For 8 films that contain silicon we calculated the band gap and ionisation energy with PBE0@PBE, using GPAW 26.7.0. The results are collected in the table below. The geometries were taken from earlier relaxations performed with PBEsol.

| crystal | crystal structure | film | band gap (eV) | ionisation energy (eV) |
|---|---|---|---|---|
| K2SiF6(110) | Fm-3m | 11.5 Å | 9.758 | 10.567 |
| SiO2(0001) | P3_121 | 5.5 Å | 6.172 | 10.011 |
| SiGeO4(100) | P-42_1m | 4.3 Å | 5.795 | 10.418 |
| Si2N2O(010) | Cmc2_1 | 8.3 Å | 5.231 | 7.872 |
| SiC(10-10) | P6_3mc | 8.0 Å, H-capped | 4.432 | 6.013 |
| KAgSiO3(001) | C2/c | 10.0 Å | 4.296 | 5.434 |
| HfSiO4(110) | F-43m | 11.7 Å | 3.395 | 7.198 |
| SiGe(010) | Ama2 | 5.5 Å, H-capped | 3.328 | 5.986 |

In general, the ionisation energy tends to be higher where the band gap is larger. SiO2(0001) and SiGeO4(100) depart from this pattern: with 6.172 eV against 5.795 eV, SiO2(0001) has the larger band gap, yet its ionisation energy of 10.011 eV is lower than the 10.418 eV found for SiGeO4(100).